This entry collects the ionisation energy, electron affinity and minimum direct gap of 12 films that contain germanium. The values are results of PBE calculations performed with GPAW 26.7.0.

\begin{tabular}{lrrrrr}
\hline
crystal & crystal structure & film & ionisation energy (eV) & electron affinity (eV) & minimum direct gap (eV) \\
\hline
Ge3C(11-20) & P6\_3mc & 7.3 Å & 4.29 & 4.1 & 0.193 \\
GeTe(10-10) & – & 7 Å, Te at the surface & 4.37 & 4.1 & 0.433 \\
SiGe(110) & zinc blende & 21.8 Å, H-capped & 4.45 & 3.6 & 0.840 \\
SiGe5(100) & Imm2 & 8.1 Å, H-capped & 4.54 & 3.5 & 1.226 \\
Ge2Sn(010) & Imm2 & 6.4 Å, H-capped & 4.72 & 4.0 & 0.747 \\
Si3GeSnC3(11-20) & P3m1 & 3.4 Å & 4.81 & 4.1 & 0.752 \\
CdGeAs2(110) & I-42d & 8.6 Å & 4.97 & 4.4 & 0.822 \\
Si3Ge(11-20) & R3m & 3.9 Å, H-capped & 5.09 & 3.0 & 2.126 \\
Ge2SiN4(010) & P2\_1/m & 7.6 Å & 5.88 & 5.1 & 0.833 \\
ZnGeN2(010) & Pna2\_1 & 6.5 Å & 5.95 & 4.4 & 1.666 \\
CsGeBr2Cl(010) & Cm & 8.0 Å & 6.00 & 3.0 & 3.024 \\
SiGeO4(110) & I4\_1md & 8.7 Å & 8.38 & 5.6 & 2.787 \\
\hline
\end{tabular}

Crystals with a larger minimum direct gap tend, on the whole, to have a higher ionisation energy as well. An exception is found in SiGe(110) and Si3GeSnC3(11-20). The minimum direct gap of SiGe(110) is larger (0.840 eV against 0.752 eV), but its ionisation energy, at 4.45 eV, is lower than that of Si3GeSnC3(11-20), at 4.81 eV. Of the crystals in the table, SiGeO4(110) has the highest ionisation energy, at 8.38 eV, and Ge3C(11-20) the lowest, at 4.29 eV.